Bulk modulus, minimum direct gap and longitudinal speed of sound for crystals that contain copper

Below are the bulk modulus, minimum direct gap and longitudinal speed of sound of 10 crystals that contain copper. These were computed, not measured. We used PBEsol as run in the unnamed code.

```
crystal     structure  bulk modulus (GPa)  minimum direct gap (eV)  longitudinal speed of sound (km/s)
TaCu3Te4        P-43m               36.55                     1.55                                3.06
Be2InCuS4       I-42m               86.51                     1.63                                6.00
AlCuTe2         I-42d               57.92                     1.14                                4.15
MgCu2SiS4       I-42m               84.13                     1.64                                5.96
NaCu7O4          C2/m               97.71                     0.88                                4.33
HfZnCu2S4       I-42m               85.14                     1.23                                4.48
Cs2NaCuO2        C2/m               10.93                     1.06                                2.19
LiIn2CuTe4        I-4               36.59                     0.64                                3.21
GaCuTe2         I-42d               56.27                     0.34                                3.91
BaCu2S2        I4/mmm               77.59                     0.36                                4.56
```

A higher longitudinal speed of sound generally went with a higher bulk modulus. This was a tendency, not a strict rule. Compare MgCu2SiS4 with NaCu7O4. The longitudinal speed of sound of MgCu2SiS4 was 5.96 km/s, that of NaCu7O4 was 4.33 km/s. The bulk modulus came to 84.13 GPa and 97.71 GPa. So the bulk modulus of MgCu2SiS4 was lower, against the tendency. Among the crystals that contain sulfur, 4 in all, the bulk modulus averaged 83.34 GPa. The remaining crystals averaged 49.33 GPa.